**The mean nearest-neighbour distance and density of crystals that contain nickel**

Calculations with PET-OMat-S, carried out in UPET, give the mean nearest-neighbour distance and density of the 11 crystals that contain nickel listed below. No calculation is needed for the mean atomic mass, which is given by the formula.

| crystal | mean nearest-neighbour distance (Å) | mean atomic mass (u) | density (g/cm³) |
|---|---|---|---|
| TiNiBi2Te6 (R3) | 2.79 | 129.01 | 7.003 |
| MgNiBi (half-Heusler) | 2.71 | 97.33 | 7.905 |
| NiPdPt2 (Pmmm) | 2.69 | 138.82 | 15.991 |
| NiSn (NiAs type) | 2.58 | 88.70 | 8.444 |
| FeCoNiPd (Pmmm) | 2.56 | 69.97 | 9.447 |
| Al4NiRu (R-3m) | 2.48 | 44.62 | 4.608 |
| MnCo5Ni4 (P3m1) | 2.46 | 58.44 | 8.992 |
| CoNiSe2 (P-3m1) | 2.46 | 68.89 | 7.620 |
| CoNiSi2 (P4/mmm) | 2.41 | 43.45 | 6.592 |
| CoNiSi2 (Pmn2_1) | 2.28 | 43.45 | 6.048 |
| Mn2NiS4 (spinel) | 2.22 | 42.40 | 4.477 |

The mean nearest-neighbour distance spans from 2.22 Å for Mn2NiS4 up to 2.79 Å for TiNiBi2Te6. On the whole, a higher mean atomic mass goes with a larger mean nearest-neighbour distance in this table. Compared with Al4NiRu, CoNiSe2 has the higher mean atomic mass (68.89 u against 44.62 u). Even so, its mean nearest-neighbour distance is smaller: 2.46 Å against 2.48 Å.